# Films with (11-20) faces that contain tin, mean nearest-neighbour distance and surface energy

We ran PET-MAD-S 1.6 calculations in UPET for 9 films with (11-20) faces that contain tin. The table gives the resulting mean nearest-neighbour distance and surface energy for each of them.

| crystal | crystal structure | film | mean nearest-neighbour distance (Å) | surface energy (J/m²) |
|---|---|---|---|---|
| SnPb4Se5(11-20) | R-3m | 6.6 Å | 2.793 | 0.535 |
| InAuSn(11-20) | R-3m | 9.3 Å | 2.820 | 0.595 |
| CuAuSn2(11-20) | P-3m1 | 6.3 Å | 2.649 | 0.826 |
| AuSn(11-20) | NiAs type | 8.6 Å | 2.814 | 0.758 |
| ZnSnTeC(11-20) | R3m | 5.6 Å | 2.132 | -0.409 |
| CdSnAsP(11-20) | R3m | 8.5 Å | 2.507 | 0.586 |
| Ge2Sn3C(11-20) | P3m1 | 6.2 Å | 2.370 | 0.529 |
| GeSn4Te4Se(11-20) | R3m | 6.5 Å | 2.796 | 0.396 |
| Si3GeSnC3(11-20) | P3m1 | 6.7 Å | 1.927 | 1.081 |

The mean nearest-neighbour distance is largest for InAuSn(11-20) (2.820 Å) and smallest for Si3GeSnC3(11-20) (1.927 Å). If you sort the crystals by surface energy, the mean nearest-neighbour distance does not rise or fall in any clear pattern.